### A table of densities of states near the Fermi level for crystals that contain aluminium

We report the densities of states near the Fermi level of 15 crystals that contain aluminium, calculated at the PBE level with GPAW. All structures had been relaxed with PBEsol before these calculations. The mean atomic mass is not a calculated result but follows directly from the formula.

| crystal | DOS within 0.2 eV of the Fermi level (states/eV per atom) | mean atomic mass (u) |
|---|---|---|
| Al2CoNi (Pmma) | 0.548 | 42.9 |
| TiAl (Pnma) | 0.626 | 37.4 |
| Al4NiCu2Ir (Pmm2) | 0.328 | 60.7 |
| Al3Pt4Ir (P3m1) | 0.498 | 131.7 |
| LiAlPBr (P6_3mc) | 0.281 | 36.2 |
| AlAg (R-3m) | 0.329 | 67.4 |
| Al4PN3 (P3m1) | 0.057 | 22.6 |
| CrAl2FeGe2 (P-4m2) | 0.419 | 51.2 |
| Al2CoNi (Pm) | 0.636 | 42.9 |
| AlCoAg2 (P3m1) | 0.629 | 75.4 |
| Nb2AlC (P6_3/mmc) | 0.398 | 56.2 |
| ScAlGa2O6 (P4/mmm) | 0.631 | 30.7 |
| AlGe (Cmmm) | 0.438 | 49.8 |
| Al2PN (R-3m) | 0.204 | 24.7 |
| AlGaNiPd (P4mm) | 0.364 | 65.5 |

In this table, the density of states near the Fermi level and the mean atomic mass show no clear relation. The mean density of states near the Fermi level comes to 0.181 states/eV per atom across the 3 crystals that contain phosphorus, and to 0.487 states/eV per atom across the others. The density of states near the Fermi level ranges from 0.057 states/eV per atom for Al4PN3 to 0.636 states/eV per atom for Al2CoNi (Pm). The density of states near the Fermi level hardly separates AlCoAg2 (0.629 states/eV per atom) from ScAlGa2O6 (0.631 states/eV per atom), whereas the mean atomic mass does (75.4 u versus 30.7 u).

Not all of these crystals are known to be makeable, since calculations of this kind cannot show that, and some exist only on paper.